**Crystals of space group Cm that contain oxygen: formation energy and band gap**

Table entries give the formation energy and band gap for 14 crystals of space group Cm that contain oxygen. These values come from r2SCAN calculations carried out in VASP.

```
crystal       formation energy (eV/atom)  band gap (eV)
Zr3Hf3SN6O2                        -2.21          1.639
Lu2ScNbO7                          -3.57          4.499
BaSrSb2O6                          -2.25          1.112
W3MoO12                            -2.26          1.510
ScAlO3                             -3.48          3.499
Li4Nb4S7O                          -1.58          0.982
HfSnSO3                            -2.28          1.875
Zn2Al3InO8                         -2.56          2.785
Ba3SrSn2O8                         -2.65          3.443
ZrHfN2O                            -2.47          2.187
LaLu5ScAlO12                       -3.73          4.435
Al2SiGeO7                          -2.82          4.516
Lu2NbAlO7                          -3.48          4.505
ZrSnPb2O6                          -2.19          3.059
```

Where the formation energy is higher, the band gap is mostly smaller. The tendency does not hold for Al2SiGeO7 and LaLu5ScAlO12: Al2SiGeO7 has the higher formation energy, -2.82 eV/atom against -3.73 eV/atom, but a larger band gap, 4.516 eV against 4.435 eV. ZrSnPb2O6 and W3MoO12 form a second exception. ZrSnPb2O6 has the higher formation energy of the two, at -2.19 eV/atom against -2.26 eV/atom. Its band gap, however, is larger than that of W3MoO12, at 3.059 eV against 1.510 eV. Zr3Hf3SN6O2 and ZrSnPb2O6 have nearly the same formation energy, at -2.21 eV/atom and -2.19 eV/atom. Their band gaps, however, differ clearly: 1.639 eV and 3.059 eV. The formation energy ranges from -3.73 eV/atom for LaLu5ScAlO12 to -1.58 eV/atom for Li4Nb4S7O.